### The band gap and effective electron mass of crystals of space group I-4m2 that contain sulfur

This table brings together 8 crystals of space group I-4m2 that contain sulfur and reports their band gap and effective electron mass, which we compute with mBJ in VASP 6.6.1. We take the geometries from an earlier relaxation with PBEsol. Calculations like these do not establish that every crystal here can be made. Several exist only on paper.

```
crystal    band gap (eV)  electron mass (mₑ)
Mg3SeS2            4.408               0.324
MgZn2Se2S          3.414               0.245
Zn4CdS5            3.369               0.282
Zn3SeS2            3.335               0.244
Zn2CdSe2S          2.564               0.208
Cd3SeS2            2.325               0.219
Zn2HgSe2S          1.650               0.173
MgHg4S5            1.154               0.166
```

Crystals with a larger effective electron mass tend to have a larger band gap as well. One exception involves Zn4CdS5 and MgZn2Se2S. Although Zn4CdS5 has the larger effective electron mass, with 0.282 mₑ against 0.245 mₑ, its band gap of 3.369 eV is smaller than that of MgZn2Se2S, 3.414 eV. MgHg4S5 has the smallest band gap of the set and Mg3SeS2 the largest, with 1.154 eV and 4.408 eV.